**Maximum zone-centre phonon frequency without LO shift and minimum direct gap of crystals of space group P-4m2**

Using r2SCAN in the unnamed plane-wave code, we calculated the maximum zone-centre phonon frequency without LO shift and minimum direct gap of 11 crystals of space group P-4m2, and the results are listed below. For mean atomic mass, the formula is all that is needed, so this column is not a calculated property.

| crystal | max. phonon at Γ, no LO shift (cm⁻¹) | mean atomic mass (u) | minimum direct gap (eV) |
|---|---|---|---|
| ZnCdTe2 | 168 | 108.2 | 1.3 |
| Cd4Te3Se | 170 | 113.9 | 1.0 |
| Cs2Pb2Br3Cl3 | 211 | 102.6 | 2.2 |
| ZrHfSe4 | 240 | 97.6 | 0.7 |
| CdHgTeS | 246 | 118.2 | 0.1 |
| HgPbS2 | 251 | 118.0 | 1.2 |
| ZrTiCo2Sb2 | 265 | 83.4 | 1.3 |
| Ga3CuP2Se2 | 373 | 61.6 | 0.8 |
| ZrHfS4 | 387 | 66.3 | 1.3 |
| InBP2 | 645 | 46.9 | 0.7 |
| ZrHfO4 | 660 | 55.6 | 4.9 |

Crystals with a higher mean atomic mass tend to have a lower maximum zone-centre phonon frequency without LO shift, though there are exceptions. Exceptions exist. For CdHgTeS, the mean atomic mass is 118.2 u and the maximum zone-centre phonon frequency without LO shift 246 cm⁻¹, for ZnCdTe2 they are 108.2 u and 168 cm⁻¹, so the mean atomic mass of CdHgTeS is higher while its maximum zone-centre phonon frequency without LO shift is higher. HgPbS2 and Cs2Pb2Br3Cl3 are another exception: HgPbS2 has the higher mean atomic mass (118.0 u against 102.6 u), yet its maximum zone-centre phonon frequency without LO shift is higher (251 cm⁻¹ against 211 cm⁻¹).

These calculations do not tell us whether all of these crystals can actually be made, and some of them exist only on paper.